**Calculated band gap, effective hole mass and effective electron mass of crystals of four elements**

The table lists 7 crystals of four elements with their band gap, effective hole mass and effective electron mass, calculated with PBE+D3(BJ) in CP2K. The crystal structures had been relaxed beforehand with LDA.

```
crystal	band gap (eV)	hole mass (mₑ)	electron mass (mₑ)
Zn4Si3GeN8 (P1)	3.32	1.60	0.31
Zn2SiGeN4 (Pc)	2.93	1.04	0.28
NaAg2SbS4 (I-42m)	0.62	0.68	0.16
Zn4SiGe3N8 (P1)	2.53	0.66	0.24
Al4Cd2Se7S (R3m)	1.63	0.57	0.13
Al3GaSbAs3 (Cm)	0.92	0.19	0.28
AlIn3As3P (R3m)	0.43	0.09	0.04
```

The largest effective hole mass in the table is found for Zn4Si3GeN8 (1.60 mₑ), the smallest for AlIn3As3P (0.09 mₑ). As a rule, the effective hole mass rises with the band gap in this table. An exception is Al4Cd2Se7S: its band gap is larger than that of NaAg2SbS4 (1.63 eV against 0.62 eV), yet its effective hole mass is smaller (0.57 mₑ against 0.68 mₑ). A mean effective hole mass of 1.10 mₑ is found for the 3 crystals that contain germanium, against 0.38 mₑ for the rest. Calculations of this kind do not show whether all of these crystals can be made. Some of them exist only on paper.